Films that contain aluminium, with calculated ionisation energy and minimum direct gap

The table below gives ionisation energy and minimum direct gap for 9 films that contain aluminium, calculated with HSE06@PBE using GPAW. The atomic positions and cell shapes were taken from a prior relaxation with PBE.

```
crystal          crystal structure                    film  ionisation energy (eV)  minimum direct gap (eV)
AlGa2SbAs2(100)               Imm2                   4.2 Å                     5.4                      1.7
Al2SbAs(11-20)                 R3m                   6.3 Å                     5.4                      0.7
Al6Sb2AsP3(100)                 C2                  18.4 Å                     5.6                      1.4
Al2GaP2N(100)                I-4m2                   3.7 Å                     5.6                      2.3
Al3Sb2As(11-20)               P3m1                   4.3 Å                     5.6                      2.3
AlGa2P3(010)                     –  12 Å, P at the surface                     6.0                      2.5
Al2GaP3(010)                    Cc                  11.7 Å                     6.1                      2.4
NaAlO2(010)                 Pna2_1                   3.5 Å                     6.7                      4.2
TaAlO4(110)                 I4_1md                   6.9 Å                     9.2                      5.4
```

Across the table, a higher ionisation energy tends to go with a larger minimum direct gap. Al6Sb2AsP3(100) and AlGa2SbAs2(100) are an example where the tendency fails: the ionisation energy of Al6Sb2AsP3(100) is higher (5.6 eV against 5.4 eV), and still its minimum direct gap, 1.4 eV, is smaller than the 1.7 eV found for AlGa2SbAs2(100). If you separate the 4 crystals that contain antimony from the others, their mean ionisation energy is 5.5 eV, against 6.7 eV for the remainder.